Calculated formation energy, elastic constant C11, elastic constant C13 and maximum zone-centre phonon frequency without LO shift for crystals that contain zinc

We look at 10 crystals that contain zinc. Their formation energy, elastic constant C11, elastic constant C13 and maximum zone-centre phonon frequency without LO shift were calculated with PET-MAD-S 1.6. The code was UPET.

```
crystal            formation energy (eV/atom)  C11 (GPa)  C13 (GPa)  max. phonon at Γ, no LO shift (cm⁻¹)
Zn5TeS4 (R-3m)                        -0.5926         14      54.33                                   295
Zn5Sn7 (I4mm)                          0.2036         54      42.53                                   182
ZnHgSe2 (P3m1)                        -0.5315         75      35.21                                   206
Zn4CdTeSe4 (R3m)                      -0.7563         89      32.63                                   233
ZnGeSn2P4 (I-4)                        0.0168         95      41.19                                   320
TaZn2BAs4 (I-4)                       -0.0256        100      65.55                                   545
Zn2Pb2As3P (R3m)                      -0.0835        101      26.76                                   293
Zn6TeSe3S2 (P3m1)                     -0.8379        103      35.23                                   325
YZnAgP2 (P3m1)                        -0.8205        142      51.25                                   306
LiZnC12 (P6/mmm)                      -0.0133        533     -10.76                                  1223
```

Elastic constant C11 does not tell us much about formation energy here. There is no clear pattern.